**Summary of calculated effective hole mass and Young's modulus in crystals that contain oxygen**

We calculated the effective hole mass and Young's modulus of 9 crystals that contain oxygen with PW91, using SIESTA, and collect the results here.

```
crystal    structure  hole mass (mₑ)  Young's modulus (GPa)
MgO         wurtzite             0.9                   65.3
Li2TaNbO6         R3             2.1                  113.3
Li2TiWO6          R3             1.9                  116.7
ZnO         wurtzite             0.5                  127.0
ScInO3           R3c             1.7                  177.3
AlInO3          R-3c             2.1                  242.7
ZrGeO4          Cmmm             1.7                  251.8
ScAlO3           R3c             1.1                  256.1
MgO        rock salt             0.9                  278.6
```

Across the table, the effective hole mass does not follow the Young's modulus in any obvious way.